### Crystals of space group I4/mmm and their formation energy and effective electron mass

Each of the 15 crystals of space group I4/mmm below appears with its formation energy and effective electron mass, computed with r2SCAN in VASP 6.6.1.

```
crystal       formation energy (eV/atom)  electron mass (mₑ)
LuYCl2F4                           -3.77               1.049
Ca4CI4                             -1.19               0.182
Li6VBr4Cl4                         -1.87               1.419
Na6SeS2                            -1.28               0.296
Rb2Li2Br2O                         -1.72               0.398
Sc2TeO2                            -3.03               1.515
Ti2Pb3O7                           -2.31               0.722
MgPb2TeSe2                         -0.79               0.198
Sr3Ga2O6                           -2.68               0.376
Sr2SnO4                            -2.67               0.365
Na2La2Ti3O10                       -3.34               0.639
Ba2Sr2P2O                          -1.81               0.270
MgPb2SeS2                          -0.92               0.278
Pb3Te2S                            -0.52               0.200
ZrPb2O4                            -2.22               0.406
```

Across the table, formation energy and effective electron mass tend to move in opposite directions: where the formation energy is higher, the effective electron mass is mostly smaller. For Li6VBr4Cl4 and Sr3Ga2O6, the tendency is reversed. Although Li6VBr4Cl4 has the higher formation energy (-1.87 eV/atom against -2.68 eV/atom), its effective electron mass of 1.419 mₑ is larger than that of Sr3Ga2O6, 0.376 mₑ. An exception of the same kind is Na6SeS2 compared with Ba2Sr2P2O. Here Na6SeS2 has the higher formation energy (-1.28 eV/atom against -1.81 eV/atom for Ba2Sr2P2O), and its effective electron mass is nevertheless larger (0.296 mₑ against 0.270 mₑ). The effective electron mass ranges from 0.182 mₑ for Ca4CI4 to 1.515 mₑ for Sc2TeO2.